### The outward shift of the neighbours and maximum shift of a host atom of point defects in crystals that contain germanium

The outward shift of the neighbours and maximum shift of a host atom of 12 point defects in crystals that contain germanium are given in the table below. None of these values is measured: each was calculated with GFN1-xTB in tblite 0.8.0.

```
crystal   crystal structure                                                                                              defect  mean outward shift of neighbours (Å)  max. shift of a host atom (Å)
SiGe3                  P3m1                                                          Ge vacancy (site 5 of 6), cell of 31 atoms                                 -0.09                            0.2
Si2Ge3Sn               P3m1                                         Sn-on-Ge antisite (next to 1 Si and 3 Sn), cell of 24 atoms                                  0.18                            0.3
Si2Ge                 P-3m1                         Si-on-Ge antisite, +1% biaxial strain in the (0001) plane, cell of 24 atoms                                 -0.05                            0.0
GeC                     R3m                                                           C vacancy (site 5 of 5), cell of 29 atoms                                 -0.10                            0.2
SiGe2                  F222  Si-on-Ge antisite (next to 2 Ge and 2 Si), −1% biaxial strain in the (110) plane, cell of 30 atoms                                 -0.04                            0.0
Si3Ge4Sn               Pmm2                                                  Sn-on-Ge antisite (next to 4 Si), cell of 32 atoms                                  0.15                            0.2
SiGe                   Pmma                                                                 Si-on-Ge antisite, cell of 32 atoms                                 -0.04                            0.0
Si2GeSn                Pmm2                                                                 Si-on-Ge antisite, cell of 32 atoms                                 -0.06                            0.2
SiGe4                  C2/m                                                   Si-on-Ge antisite (site 4 of 4), cell of 30 atoms                                 -0.03                            0.0
Si4Ge5Sn               Imm2                                                   Sn-on-Ge antisite (site 1 of 5), cell of 30 atoms                                  0.14                            0.2
Ge3Sn                  P3m1                                                          Ge vacancy (site 5 of 6), cell of 31 atoms                                 -0.09                            0.3
Si4Ge3C               P-43m                                                                 Si-on-Ge antisite, cell of 32 atoms                                 -0.04                            0.0
```

Looking at the outward shift of the neighbours, the two ends of the range are the Sn-on-Ge antisite in Si2Ge3Sn at 0.18 Å and the C vacancy in GeC at -0.10 Å. For these crystals, the maximum shift of a host atom and the outward shift of the neighbours seem to vary independently of each other. If the table is split into the 5 crystals that contain tin and the remainder, the mean outward shift of the neighbours is 0.06 Å for the first group and -0.06 Å for the second.